Calculations with SevenNet-0 in SevenNet were carried out for 10 crystals that contain lead. The resulting formation energy and minimum optical phonon frequency are summarized in the table. The mean atomic mass is not a result of the calculations but follows directly from the chemical formula.

```json
[
  {"crystal": "SrTi2PbO6", "structure": "I-42m", "formation energy (eV/atom)": -2.75, "mean atomic mass (u)": 48.7, "min. optical phonon at Γ (cm⁻¹)": -153.85},
  {"crystal": "BaSn2PbO6", "structure": "P4/mmm", "formation energy (eV/atom)": -1.81, "mean atomic mass (u)": 67.8, "min. optical phonon at Γ (cm⁻¹)": -87.38},
  {"crystal": "PbZrO3", "structure": "Amm2", "formation energy (eV/atom)": -2.46, "mean atomic mass (u)": 69.3, "min. optical phonon at Γ (cm⁻¹)": -66.85},
  {"crystal": "CuPb2TeO6", "structure": "I4/m", "formation energy (eV/atom)": -1.00, "mean atomic mass (u)": 70.2, "min. optical phonon at Γ (cm⁻¹)": -77.08},
  {"crystal": "ZrRuPb2O6", "structure": "I4/m", "formation energy (eV/atom)": -1.70, "mean atomic mass (u)": 70.3, "min. optical phonon at Γ (cm⁻¹)": -87.49},
  {"crystal": "BaSrPb2O6", "structure": "P4/mmm", "formation energy (eV/atom)": -1.69, "mean atomic mass (u)": 73.5, "min. optical phonon at Γ (cm⁻¹)": -97.28},
  {"crystal": "ZrTaPb2O6", "structure": "P4/mmm", "formation energy (eV/atom)": -2.26, "mean atomic mass (u)": 78.3, "min. optical phonon at Γ (cm⁻¹)": -109.53},
  {"crystal": "SnPbTeO2", "structure": "I4mm", "formation energy (eV/atom)": -0.94, "mean atomic mass (u)": 97.1, "min. optical phonon at Γ (cm⁻¹)": -44.51},
  {"crystal": "HgPbSeS", "structure": "Pmm2", "formation energy (eV/atom)": -0.28, "mean atomic mass (u)": 129.7, "min. optical phonon at Γ (cm⁻¹)": 11.12},
  {"crystal": "Au2PbSbP", "structure": "Amm2", "formation energy (eV/atom)": -0.01, "mean atomic mass (u)": 150.8, "min. optical phonon at Γ (cm⁻¹)": -39.16}
]
```

Values of the formation energy range from -2.75 eV/atom for SrTi2PbO6 to -0.01 eV/atom for Au2PbSbP. In most cases, the formation energy is higher where the mean atomic mass is higher. One deviation is seen for ZrTaPb2O6 compared with CuPb2TeO6: the mean atomic mass is higher for ZrTaPb2O6 (78.3 u) than for CuPb2TeO6 (70.2 u), whereas the formation energy of ZrTaPb2O6 (-2.26 eV/atom) is lower than that of CuPb2TeO6 (-1.00 eV/atom). Despite almost equal mean atomic masses, 69.3 u for PbZrO3 and 70.2 u for CuPb2TeO6, the two differ markedly in formation energy: -2.46 eV/atom against -1.00 eV/atom. For the remaining crystals the mean formation energy is -1.21 eV/atom, whereas for the 3 crystals that contain zirconium it is -2.14 eV/atom.

In the table, negative phonon frequencies denote imaginary frequencies, which indicate that the structure is not stable in this form.